# Work function and density of states near the Fermi level for a set of films with (10-10) faces

The following 7 films with (10-10) faces are listed with their work function and density of states near the Fermi level, as calculated with PBEsol in the program CP2K. The calculations start from structures that had already been relaxed with PBE.

| crystal | crystal structure | film | work function (eV) | DOS within 0.2 eV of the Fermi level (states/eV per atom) |
|---|---|---|---|---|
| LiAg(10-10) | R-3m | 6.8 Å | 3.397 | 0.331 |
| Hf3CN2(10-10) | P-3m1 | 11.2 Å | 4.063 | 0.235 |
| ZnPtSn2(10-10) | P-3m1 | 11.4 Å | 4.320 | 0.460 |
| TiMoN2(10-10) | P-3m1 | 9.9 Å | 4.402 | 0.436 |
| Al3Ni2(10-10) | P-3m1 | 7.0 Å | 4.481 | 0.391 |
| RuRe(10-10) | P-3m1 | 9.5 Å | 4.906 | 0.883 |
| AgPt(10-10) | R-3m | 6.5 Å | 5.172 | 0.642 |

- There is a tendency for a larger work function to go with a higher density of states near the Fermi level.
- The trend does not hold everywhere. Compared with ZnPtSn2(10-10), Al3Ni2(10-10) has a larger work function (4.481 eV against 4.320 eV), but its density of states near the Fermi level is lower (0.391 states/eV per atom against 0.460 states/eV per atom).
- The largest work function in the table belongs to AgPt(10-10) (5.172 eV), the smallest to LiAg(10-10) (3.397 eV).